## Films that contain titanium: density of states near the Fermi level and work function

Calculations with BLYP in SIESTA were carried out for 7 films that contain titanium. The table lists the resulting density of states near the Fermi level and work function. The structures were not relaxed in these runs. They had been relaxed earlier with PBEsol.

```
crystal	crystal structure	film	DOS within 0.2 eV of the Fermi level (states/eV per atom)	work function (eV)
ZrTiSi2(010)	Pmc2_1	10.3 Å	0.72	3.1
TiSi(001)	Pnma	7.4 Å	1.04	3.4
Ti2Co(101)	I4/mmm	11.3 Å	1.05	2.2
TiCu2Au(110)	P4/mmm	6.7 Å	0.83	3.8
TiGe2(100)	Fddd	6.2 Å	0.86	3.5
TiNbO4(100)	I-4m2	5.9 Å	0.38	3.2
TiFeSb(110)	half-Heusler	10.4 Å	0.97	3.4
```

The upper end of the work function range was 3.8 eV, for TiCu2Au(110). The lower end was 2.2 eV, for Ti2Co(101). The data showed no consistent trend between the work function and the density of states near the Fermi level.